## Calculated density and lattice parameter a across crystals with the cubic perovskite structure that contain oxygen

We computed density and lattice parameter a with PBEsol+D4 in GPAW for 7 crystals with the cubic perovskite structure that contain oxygen, and the table gives the results. Unlike the other columns, the mean atomic mass needs no calculation, since the formula fixes it.

| crystal | mean atomic mass (u) | density (g/cm³) | a (Å) |
|---|---|---|---|
| KAlO3 | 22.8 | 3.5 | 3.7991 |
| SrFeO3 | 38.3 | 5.9 | 3.7816 |
| SrNbO3 | 45.7 | 5.9 | 3.9997 |
| PbZrO3 | 69.3 | 8.2 | 4.1192 |
| BaTaO3 | 73.3 | 9.0 | 4.0676 |
| BaPbO3 | 78.5 | 8.4 | 4.2614 |
| HfPbO3 | 86.7 | 10.4 | 4.1115 |

At one end of the density range we find HfPbO3 with 10.4 g/cm³, and at the other end KAlO3 with 3.5 g/cm³. The density and the mean atomic mass move in the same direction for most of these crystals, with a higher density generally meaning a higher mean atomic mass.

The tendency does not hold for BaTaO3 and BaPbO3. The density is 9.0 g/cm³ for BaTaO3 and 8.4 g/cm³ for BaPbO3, while the mean atomic mass is 73.3 u and 78.5 u respectively, so the mean atomic mass of BaTaO3 is lower. Although the atoms of BaPbO3 are heavier than those of BaTaO3, BaPbO3 is the less dense of the two. This comes down to volume per atom: 15.5 Å³ for BaPbO3 against 13.5 Å³ for BaTaO3. Averaged over the 3 crystals that contain lead, the density is 9.0 g/cm³, compared with 6.1 g/cm³ for the rest.